We calculated the density and volume per atom of 7 crystals that contain gold with PBEsol in VASP. The results are collected in the table below.

| crystal | density (g/cm³) | volume per atom (Å³) |
|---|---|---|
| MnCoNi5Au (Pmmm) | 11.0 | 11.5 |
| InCu2Au2 (P3m1) | 13.2 | 16.0 |
| CaAuPdSi2 (I-4m2) | 7.5 | 17.8 |
| CdAu (CsCl type) | 14.0 | 18.3 |
| In2Ag3Au (P-6m2) | 11.2 | 18.5 |
| In2Au3 (P-3m1) | 13.2 | 20.7 |
| GaAuHg2Se3S (Cm) | 7.6 | 25.4 |

There is no clear trend linking the volume per atom to the density in this set of crystals. The rule used here is simple. Density equals mean atomic mass over volume per atom. If the mass is given in u and the volume in Å³, the factor 1.6605 converts the result to g/cm³. For CdAu and In2Ag3Au, the volume per atom is 18.3 Å³ and 18.5 Å³, respectively, which is nearly the same. The density is 14.0 g/cm³ and 11.2 g/cm³, which is clearly different. For the 3 crystals that contain indium, the mean density is 12.5 g/cm³, compared with 10.0 g/cm³ for the others. The density is highest for CdAu, at 14.0 g/cm³, and lowest for CaAuPdSi2, at 7.5 g/cm³.

This type of calculation does not establish that all of these crystals can be made, and some of them have never existed outside calculations.